### Substitution energy, distance to the site's neighbours and change in volume per atom for iodine-doped crystals

These are my MACE-MPA-0 results from MACE for 15 iodine-doped crystals, listing the substitution energy, distance to the site's neighbours and change in volume per atom of each.

```
crystal,crystal structure,defect,substitution energy (eV),mean distance to neighbours (Å),change in volume (%)
GaIn2Te3,P-3m1,"I-doped, cell of 24 atoms",-0.105,3.31,2.52
Hg2SeS,P3m1,"I-doped, cell of 36 atoms",-0.092,3.08,2.14
MgZn3TeS3,P3m1,"I-doped, cell of 32 atoms",-0.076,2.82,0.47
SnS2,Fd-3m,"I-doped, cell of 48 atoms",0.283,3.04,1.96
Cu3BiS3,P2_12_12_1,"I-doped, cell of 28 atoms",0.335,3.07,3.18
PdPtTe2Se2,Pm,"I-doped, cell of 24 atoms",0.361,2.76,0.60
Pb3SeS2,I4/mmm,"I-doped, cell of 30 atoms",0.427,3.30,2.27
YBi2BrO4,P4/mmm,"I-doped, cell of 32 atoms",0.617,3.74,1.44
Cu2ZnSnS4,I-4,"I-doped, cell of 32 atoms",0.802,2.84,3.15
Zn2SeS,P-4m2,"I-doped, cell of 32 atoms",0.888,2.81,2.24
Mg2Cd4Se3S3,P-3m1,"I-doped, cell of 36 atoms",1.001,3.00,3.33
MgSe,wurtzite,"I-doped, cell of 72 atoms",1.022,3.01,0.23
MgCo2S4,spinel,"I-doped, cell of 28 atoms",1.151,2.60,2.21
RuTe2,Pa-3,"I-doped, cell of 24 atoms",1.214,2.79,0.59
Ac2BrClO2,P4mm,"I-doped, cell of 24 atoms",1.281,3.76,3.02
```

I get the highest substitution energy for I-doped Ac2BrClO2, 1.281 eV, and the lowest substitution energy for I-doped GaIn2Te3, -0.105 eV. As far as I can tell, the distance to the site's neighbours doesn't follow the substitution energy here, in either direction.

These are neutral defects. Their energies are for atoms exchanged with the pure elements.